**Values of maximum shift of a host atom, outward shift of the neighbours and defect formation energy in point defects in crystals that contain gallium**

The 17 point defects in crystals that contain gallium in the table below were calculated with SevenNet-l3i5 in SevenNet 0.13.0, and for each we give the maximum shift of a host atom, outward shift of the neighbours and defect formation energy.

```
crystal      crystal structure                                                                 defect  max. shift of a host atom (Å)  mean outward shift of neighbours (Å)  defect formation energy (eV)
Ga2InAu2              P6_3/mmc                                    Au-on-In antisite, cell of 30 atoms                          0.033                                -0.015                          0.56
Ga3AlN4                   P3m1                      Al-on-Ga antisite (site 3 of 3), cell of 32 atoms                          0.059                                -0.046                         -1.90
Ga6AsP5                   Pmm2                       As-on-P antisite (site 2 of 3), cell of 24 atoms                          0.073                                 0.068                          0.15
Ga5As4P                    R3m                      As-on-Ga antisite (site 4 of 5), cell of 30 atoms                          0.082                                 0.068                          1.16
Al3Ga4As7                   Cm                      Al-on-As antisite (site 3 of 7), cell of 42 atoms                          0.088                                 0.066                          2.36
Ta4GaSe8                 F-43m                      Ga-on-Se antisite (3-fold site), cell of 26 atoms                          0.104                                -0.061                          1.91
Ga3InSb2As2               Amm2                                    Sb-on-As antisite, cell of 32 atoms                          0.147                                 0.120                          0.36
InGaZnO4                   R3m                                    In-on-Ga antisite, cell of 28 atoms                          0.153                                 0.130                          1.22
Ga3In5N8                   P-4                      Ga-on-In antisite (site 1 of 4), cell of 32 atoms                          0.158                                -0.156                         -1.01
AlGa3Sb3As                 R3m                                    Sb-on-As antisite, cell of 32 atoms                          0.158                                 0.126                          0.53
Ga3In2N5                   R3m                      Ga-on-In antisite (site 1 of 2), cell of 30 atoms                          0.164                                -0.157                         -1.37
Al3GaSb4                 P-43m                                           Al vacancy, cell of 31 atoms                          0.240                                -0.240                          1.18
Al2GaSb3                  P3m1                             Al vacancy (site 1 of 2), cell of 23 atoms                          0.292                                -0.247                          1.27
ScGaO3                      Cm                    O vacancy (next to 1 Ga and 2 Sc), cell of 29 atoms                          0.293                                -0.168                          5.69
Al2Ga2PN3                 Pmm2                             Al vacancy (next to 2 N), cell of 31 atoms                          0.343                                 0.222                          2.51
Ga3InO6                     R3                             Ga vacancy (site 1 of 3), cell of 39 atoms                          0.350                                 0.201                          8.69
GaCuSeS                     Cc  S vacancy, +0.75% biaxial strain in the (001) plane, cell of 31 atoms                          0.650                                 0.037                          2.51
```

The outward shift of the neighbours and the defect formation energy vary largely independently of each other across the table. The Al vacancy in Al2Ga2PN3 has the largest outward shift of the neighbours in the table, at 0.222 Å, and the Al vacancy in Al2GaSb3 has the smallest outward shift of the neighbours, at -0.247 Å. Averaged over the 3 crystals that contain phosphorus, the outward shift of the neighbours is 0.119 Å. For the remaining crystals it is -0.029 Å. Each defect is neutral, and its energy is defined for atoms exchanged with the pure elements.